## Calculated formation energy, elastic constant C44 and density of crystals of space group P3m1 that contain nitrogen

The table lists the formation energy, elastic constant C44 and density of 13 crystals of space group P3m1 that contain nitrogen. The values were calculated with SevenNet-l3i5 in SevenNet.

```
crystal      formation energy (eV/atom)  C44 (GPa)  density (g/cm³)
HfTiCrN3                          −1.27         81             8.85
ZrMo3CN3                          −0.55         95             8.33
HfTiTaN3                          −1.48        114            11.57
Ti2Nb3VN6                         −1.20        110             6.92
HfNbCN                            −1.11        125            10.52
HfTa3C2N2                         −0.64         70            13.74
HfTi2CN2                          −1.50        158             8.20
HfNbCrN3                          −1.00         81             9.65
NbVCN                             −0.71         92             6.93
GaIn3N4                           −0.04         49             6.50
TaV2MoCN3                         −0.66        100             9.07
Zr3VMo2N6                         −0.92         78             7.42
Zr4TaV3C4N4                       −0.64         59             7.32
```

The elastic constant C44 ranges from 49 GPa for GaIn3N4 to 158 GPa for HfTi2CN2. The formation energy and the elastic constant C44 tend to move in opposite directions. A higher formation energy usually goes with a lower elastic constant C44.

Compare ZrMo3CN3 and Zr3VMo2N6. The formation energy is −0.55 eV/atom for ZrMo3CN3 and −0.92 eV/atom for Zr3VMo2N6. The elastic constant C44 is 95 GPa for ZrMo3CN3 and 78 GPa for Zr3VMo2N6. So ZrMo3CN3 has the higher formation energy but the higher elastic constant C44. Averaged over the 4 crystals that contain titanium, the elastic constant C44 is 116 GPa. Averaged over the others, it is 83 GPa. The formation energy is almost equal for HfTiTaN3 (−1.48 eV/atom) and HfTi2CN2 (−1.50 eV/atom). The elastic constant C44 is not: 114 GPa against 158 GPa.